**Minimum direct gap and effective electron mass for a set of crystals of space group Cm**

SIESTA 5.4.2 calculations with LDA gave the minimum direct gap and effective electron mass of the 8 crystals of space group Cm in the table. Relaxation of the structures had been done earlier, with r2SCAN+D3(BJ). Unlike the other columns, the mean atomic mass is fixed by the formula alone.

| crystal | mean atomic mass (u) | minimum direct gap (eV) | electron mass (mₑ) |
|---|---|---|---|
| MgSn5O6 | 59.49 | 1.3 | 0.3 |
| ZnCdBr2Cl2 | 68.08 | 3.3 | 0.3 |
| SnSeS | 76.58 | 0.7 | 0.3 |
| Ga3InSe4 | 79.98 | 0.6 | 0.1 |
| Ga2InSe3 | 81.86 | 0.5 | 0.1 |
| Ga2TeSe | 86.50 | 1.0 | 0.2 |
| In6Se5S | 92.99 | 0.3 | 0.1 |
| Ga3In3Te2Se4 | 93.73 | 0.4 | 0.1 |

No crystal in the table exceeds ZnCdBr2Cl2 in minimum direct gap (3.3 eV), and none falls below In6Se5S (0.3 eV). A larger minimum direct gap generally goes with a larger effective electron mass here, though not in every case. An exception: Ga2TeSe has a larger minimum direct gap than SnSeS (1.0 eV against 0.7 eV), yet its effective electron mass is smaller (0.2 mₑ against 0.3 mₑ). Mean minimum direct gap: 0.5 eV for the 4 crystals that contain indium, 1.6 eV for the remaining ones.